## Computed values of mean nearest-neighbour distance and density for crystals that contain indium

My calculations with PBEsol in VASP 6.6.1 gave the mean nearest-neighbour distance and density of the 10 crystals that contain indium shown in the table. I added the mean atomic mass for comparison. It is taken from the formula and is not an output of the calculations.

\begin{tabular}{lrrr}
\hline
crystal & mean nearest-neighbour distance (Å) & mean atomic mass (u) & density (g/cm³) \\
\hline
GaInSb2 (Pmmn) & 2.752 & 107 & 5.98 \\
GaInSb2 (Ima2) & 2.697 & 107 & 5.63 \\
LiMn6In3Sb3 (P-6m2) & 2.644 & 80 & 7.96 \\
Ga2In2BiSbP2 (P3m1) & 2.566 & 95 & 5.74 \\
Ga4InAsP4 (R3m) & 2.380 & 59 & 4.55 \\
InBSCl4 (F-43m) & 2.338 & 43 & 3.02 \\
In2B2SbP3 (Amm2) & 2.178 & 58 & 5.07 \\
ScIn5N6 (P-4m2) & 2.143 & 59 & 6.36 \\
LiInSnO4 (Pmc2\_1) & 2.057 & 43 & 6.17 \\
GaIn6BN8 (P-42m) & 1.935 & 55 & 6.85 \\
\hline
\end{tabular}

When I compared the mean nearest-neighbour distance with the mean atomic mass, a larger mean nearest-neighbour distance was most of the time linked to a higher mean atomic mass. For InBSCl4 and ScIn5N6, the relation is reversed. The mean nearest-neighbour distance of InBSCl4 is larger (2.338 Å against 2.143 Å), but its mean atomic mass is lower (43 u against 59 u). At the top of the range for mean nearest-neighbour distance is GaInSb2 (Pmmn) with 2.752 Å, and at the bottom is GaIn6BN8 with 1.935 Å.